## Table of band gap, mean nearest-neighbour distance, effective electron mass and energy above the bulk for sheets that contain sulfur

For 7 sheets that contain sulfur, the band gap, mean nearest-neighbour distance, effective electron mass and energy above the bulk were calculated with r2SCAN+rVV10 in the unnamed plane-wave code and are given in the table.

| crystal | form | band gap (eV) | mean nearest-neighbour distance (Å) | electron mass (mₑ) | energy above the bulk (J/m²) |
|---|---|---|---|---|---|
| In6Se5S | 2 layers | 1.53 | 2.61 | 0.18 | 0.26 |
| GaIn3Se3S | single layer | 2.09 | 2.52 | 0.20 | 0.25 |
| WS2 | single layer | 1.97 | 2.41 | 0.30 | 0.35 |
| W4S3O5 | 2 layers | 0.98 | 2.11 | 0.37 | 0.32 |
| SnS2 | single layer | 1.95 | 2.57 | 0.37 | 0.25 |
| Pt2Sn3S10 | 2 layers | 1.74 | 2.47 | 0.90 | 0.29 |
| PtSn2Se3S3 | single layer | 1.25 | 2.52 | 0.99 | 0.29 |

The tendency is clear but not strict: a higher energy above the bulk usually means a smaller mean nearest-neighbour distance. In6Se5S goes against this: its energy above the bulk is higher than that of GaIn3Se3S (0.26 J/m² against 0.25 J/m²), yet its mean nearest-neighbour distance is larger (2.61 Å against 2.52 Å). Mean nearest-neighbour distance ranges from 2.11 Å for W4S3O5 to 2.61 Å for In6Se5S.